### Calculated ionisation energy and band gap of films with (100) faces that contain oxygen

The ionisation energy and band gap of 17 films with (100) faces that contain oxygen are shown below. They were computed with SIESTA at the PBEsol level. All structures were first relaxed with PBE. The values were then calculated on these structures.

```
crystal         crystal structure    film  ionisation energy (eV)  band gap (eV)
InCu3O2(100)                   P2   4.6 Å                     4.5            0.9
TaNbO5(100)                Pmn2_1   5.8 Å                     6.0            2.1
Sr4Bi2O(100)               I4/mmm   5.1 Å                     2.6            1.1
Ba2PdO3(100)                 Immm   3.9 Å                     1.4            0.5
Al2O3(100)                   C2/m  11.6 Å                     7.1            4.2
ZrO2(100)                  Pca2_1   5.3 Å                     7.2            3.7
ZnSnO3(100)                  C2/m   6.3 Å                     6.2            0.5
LaAgSO(100)                P4/nmm  12.3 Å                     3.9            1.2
MgNb2O6(100)              P-42_1m   7.1 Å                     7.6            2.8
ZrGeO4(100)                 I-4m2   5.8 Å                     6.4            2.4
Ga2O3(100)                   C2/m  18.2 Å                     7.1            1.8
SiGeO4(100)               P-42_1m   4.4 Å                     7.8            3.6
TiSiO4(100)                  Cmmm  12.6 Å                     7.6            1.3
SrSnO3(100)                  Pnma   8.7 Å                     5.8            1.2
ZrTiO4(100)                  C2/m   5.1 Å                     5.7            2.2
SiO2(100)                  Pna2_1   5.1 Å                     8.5            5.8
Sr2ZrTiO6(100)               I4/m   5.7 Å                     5.1            3.5
```

The ionisation energy of SiO2(100) is 8.5 eV. This is the highest value in the table. The ionisation energy of Ba2PdO3(100) is the lowest, at 1.4 eV. Crystals with a higher ionisation energy mostly have a larger band gap as well. The tendency does not hold for TiSiO4(100) and Sr2ZrTiO6(100). The ionisation energy of TiSiO4(100) is higher: 7.6 eV against 5.1 eV. But its band gap is smaller: 1.3 eV against 3.5 eV. The mean ionisation energy is 8.0 eV for the 3 crystals that contain silicon. It is 5.5 eV for the rest.